The table below gives the distance to the site's neighbours and change in volume per atom for 14 point defects in crystals that contain lithium. All values were obtained from PBEsol calculations carried out in VASP 6.6.1.

\begin{tabular}{lrrrr}
\hline
crystal & crystal structure & defect & mean distance to neighbours (Å) & change in volume (\%) \\
\hline
LiAlH4 & Cmm2 & 6.25\% O, +0.75\% biaxial strain in the (110) plane & 1.739 & -3.621 \\
Li2MgTl & Heusler & 25\% Zn & 2.809 & -2.485 \\
LiLaSb2 & P4/nmm & Ca-doped, cell of 32 atoms & 3.390 & -0.665 \\
Li3CrO4 & Pmn2\_1 & 6.25\% F & 1.906 & 0.098 \\
Li2InNi & F-43m & Ag-doped, cell of 32 atoms & 2.653 & 0.340 \\
LiMoC2 & R-3m & W-doped, cell of 28 atoms & 2.093 & 0.359 \\
Li3TaO4 & I-43m & Mg-doped, cell of 32 atoms & 2.095 & 0.500 \\
Li3Mg3Ag2 & Amm2 & In-doped, cell of 32 atoms & 2.967 & 0.647 \\
Li4Mg2SiSn & Cmm2 & Bi-doped, cell of 32 atoms & 3.115 & 1.326 \\
Na2LiAlH6 & Fm-3m & Zn-doped, cell of 40 atoms & 1.873 & 2.548 \\
Li2Cr3TeO8 & R-3m & W-doped, cell of 28 atoms & 1.990 & 3.429 \\
LiHg & CsCl type & Y-doped, cell of 32 atoms & 3.010 & 3.976 \\
LiAlO2 & P4\_12\_12 & 25\% Cd & 2.336 & 10.000 \\
LiTiO2 & R-3m & 25\% Bi & 2.282 & 13.859 \\
\hline
\end{tabular}

Within this set, the change in volume per atom and the distance to the site's neighbours show no clear relation to each other. The change in volume per atom ranges from -3.621 % for LiAlH4 with 6.25% O to 13.859 % for LiTiO2 with 25% Bi.